Calculated distance to the site's neighbours and gap between filled and empty levels of cadmium-doped crystals

Calculations with HSE06 in VASP 6.6.1 have given us the distance to the site's neighbours and gap between filled and empty levels of 7 cadmium-doped crystals, which are set out in the table below.

| crystal | crystal structure | defect | mean distance to neighbours (Å) | gap between filled and empty levels (eV) |
|---|---|---|---|---|
| CuAgHgGeTe4 | I-4 | Cd-doped, cell of 40 atoms | 2.866 | 0.461 |
| Cu2HgSiTe4 | I-42m | Cd-doped, cell of 40 atoms | 2.845 | 1.028 |
| GaCuTe2 | I-42d | Cd-doped, cell of 40 atoms | 2.814 | 0.000 |
| ZnSe | zinc blende | Cd-doped, cell of 54 atoms | 2.613 | 2.369 |
| YGaO3 | P6_3cm | Cd-doped, cell of 30 atoms | 2.179 | 1.102 |
| KZn2BBr2O3 | R32 | Cd-doped, cell of 63 atoms | 2.176 | 5.060 |
| SiC | P6_3mc | Cd-doped, cell of 48 atoms | 2.168 | 0.000 |

Although the distance to the site's neighbours of Cd-doped YGaO3 (2.179 Å) is very close to that of Cd-doped KZn2BBr2O3 (2.176 Å), the two differ clearly in gap between filled and empty levels, with 1.102 eV against 5.060 eV. We see no clear relation between the distance to the site's neighbours and the gap between filled and empty levels in this table.